## Films with (001) faces and their calculated electron affinity, minimum direct gap, ionisation energy and surface energy

We calculated the electron affinity, minimum direct gap, ionisation energy and surface energy of 13 films with (001) faces using r2SCAN as implemented in GPAW, and the results are collected in the following table.

| crystal | crystal structure | film | electron affinity (eV) | minimum direct gap (eV) | ionisation energy (eV) | surface energy (J/m²) |
|---|---|---|---|---|---|---|
| Cs2Se(001) | Pnma | 10.7 Å | 0.755 | 2.101 | 2.80 | 0.2 |
| Li4PH(001) | I4_1/a | 9.0 Å | 1.650 | 2.039 | 3.50 | 0.7 |
| ZrTiO4(001) | P2_1 | 5.1 Å | 1.572 | 3.189 | 4.57 | 2.4 |
| GaAs(001) | Pa-3 | 10.4 Å | 4.128 | 0.934 | 5.06 | 0.5 |
| InCl(001) | Cmcm | 11.3 Å | 3.233 | 2.111 | 5.21 | 0.1 |
| InI(001) | Cmcm | 9.3 Å | 3.372 | 2.071 | 5.44 | 0.1 |
| MgSe(001) | rock salt | 5.4 Å | 2.701 | 3.315 | 5.82 | 0.3 |
| TiO2(001) | Pnma | 18.1 Å | 3.842 | 3.172 | 6.89 | 0.9 |
| NbAlO4(001) | C2/m | 12.3 Å | 3.442 | 3.793 | 7.16 | 0.9 |
| CsReO4(001) | I4_1/amd | 14.7 Å | 3.169 | 4.550 | 7.69 | 0.1 |
| GeO2(001) | P4_12_12 | 10.8 Å | 5.587 | 2.789 | 8.36 | 1.7 |
| NaReO4(001) | I4_1/a | 11.5 Å | 4.582 | 3.820 | 8.40 | 0.2 |
| Ta2O5(001) | C2/c | 10.7 Å | 5.386 | 3.398 | 8.72 | 1.8 |

The minimum direct gap is largest for CsReO4(001) (4.550 eV) and smallest for GaAs(001) (0.934 eV). Across the table, the minimum direct gap generally follows the ionisation energy: where the ionisation energy is higher, the minimum direct gap is usually larger too. This trend does not hold for every pair, however. Of GaAs(001) and Cs2Se(001), GaAs(001) has the higher ionisation energy (5.06 eV against 2.80 eV), yet its minimum direct gap (0.934 eV) is smaller than that of Cs2Se(001) (2.101 eV). Averaged over the 7 crystals that contain oxygen, the minimum direct gap is 3.530 eV, compared with 2.095 eV for the others.